# Minimum direct gap and density for a set of crystals of four elements

In the table below are the minimum direct gap and density of 13 crystals of four elements. These values were not taken from elsewhere but calculated by us with PBE in VASP. We list the mean atomic mass only for reference, since it follows from the chemical formula and not from the calculations.

```
crystal              mean atomic mass (u)  minimum direct gap (eV)  density (g/cm³)
NaScTi2O6 (I-42m)                      26                    2.084              4.0
RbPb2IO6 (Fm-3m)                       72                    1.913              7.1
CsRbLi4Cl6 (C2/m)                      38                    5.185              2.6
Ca2ScNbO6 (P4/mmm)                     31                    1.441              4.0
LuScGa2O6 (P-3m1)                      46                    2.788              6.4
K2Si2Ge2O7 (P-3m1)                     30                    3.787              3.2
Ba4HfSn3O12 (Im-3m)                    64                    2.012              7.2
La2TiPbO6 (I4/m)                       63                    1.679              7.0
LaZnNO (P4/nmm)                        59                    1.555              6.5
InAgMo2O8 (I-4)                        45                    0.858              5.9
K2Si2Pb2O7 (P-3)                       51                    3.293              4.9
Zr2HfGeS8 (P-42m)                      58                    0.771              4.8
BaCaRe2H18 (P-3m1)                     26                    3.558              4.6
```

The highest density in the table belongs to Ba4HfSn3O12 (7.2 g/cm³), and the lowest to CsRbLi4Cl6 (2.6 g/cm³). There is a general tendency for the mean atomic mass to be higher where the density is higher, even if not every crystal follows it. This tendency does not hold everywhere. BaCaRe2H18 has a higher density than CsRbLi4Cl6 (4.6 g/cm³ against 2.6 g/cm³), yet its mean atomic mass of 26 u is lower than the 38 u of CsRbLi4Cl6. The lower density of CsRbLi4Cl6 compared with BaCaRe2H18 comes despite its heavier atoms. The explanation lies in the volume per atom, which is 24.53 Å³ for CsRbLi4Cl6 and 9.41 Å³ for BaCaRe2H18, and because density is mass over volume per atom, the extra room outweighs the extra mass. If we group together the 10 crystals that contain oxygen, their mean density comes to 5.6 g/cm³, while the other crystals average 4.0 g/cm³.